For 6 crystals of space group F-43m, VASP 6.6.1 calculations at the LDA level give the effective electron mass and refractive index shown below. Calculations of this kind leave open whether all these crystals can be made. Some of them exist only on paper.

\begin{tabular}{lrr}
\hline
crystal & electron mass (mₑ) & long-wavelength refractive index \\
\hline
BaCaScTaO6 & 0.53 & 2.22 \\
BaNaZrTaO6 & 0.44 & 2.23 \\
BaSrZrTiO6 & 0.55 & 2.35 \\
CaMgFeH6 & 0.85 & 2.36 \\
MgZrAlIr & 1.20 & 4.40 \\
MgZrInIr & 1.06 & 4.48 \\
\hline
\end{tabular}

Effective electron mass ranges from 0.44 mₑ for BaNaZrTaO6 to 1.20 mₑ for MgZrAlIr. A higher refractive index tends to go with a larger effective electron mass. Against this tendency, the refractive index of BaNaZrTaO6 exceeds that of BaCaScTaO6 (2.23 against 2.22), while its effective electron mass is smaller: 0.44 mₑ against 0.53 mₑ.